Calculated electronic permittivity, formation energy and volume per atom of crystals that contain silicon

The following table covers 6 crystals that contain silicon. Their electronic permittivity, formation energy and volume per atom are not measured values but results of r2SCAN calculations that I carried out with the unnamed plane-wave code.

\begin{tabular}{lrrrr}
\hline
crystal & structure & electronic relative permittivity & formation energy (eV/atom) & volume per atom (Å³) \\
\hline
HfSiC2 & P3m1 & 10.09 & -0.2031 & 13.101 \\
ZrSi7C8 & Pm & 8.13 & -0.2344 & 11.049 \\
Mg2SiGeP4 & I-4 & 8.07 & -0.4649 & 21.448 \\
MgSiP2 & I-42d & 7.71 & -0.5270 & 20.858 \\
SiC & P6\_3mc & 6.62 & -0.3557 & 10.332 \\
SiO2 & P6\_522 & 1.93 & -3.0011 & 17.979 \\
\hline
\end{tabular}

The formation energy is highest for HfSiC2 and lowest for SiO2, with values of −0.2031 eV/atom and −3.0011 eV/atom. The table shows a general trend of higher electronic permittivities in crystals with higher formation energies.

The tendency does not hold for SiC and Mg2SiGeP4. The formation energy is −0.3557 eV/atom for SiC and −0.4649 eV/atom for Mg2SiGeP4, so it is higher for SiC, whereas the electronic permittivity of SiC (6.62) is lower than that of Mg2SiGeP4 (8.07). Taking the 3 crystals that contain carbon as a group, I obtain a mean formation energy of −0.2644 eV/atom, against −1.3310 eV/atom for all other entries.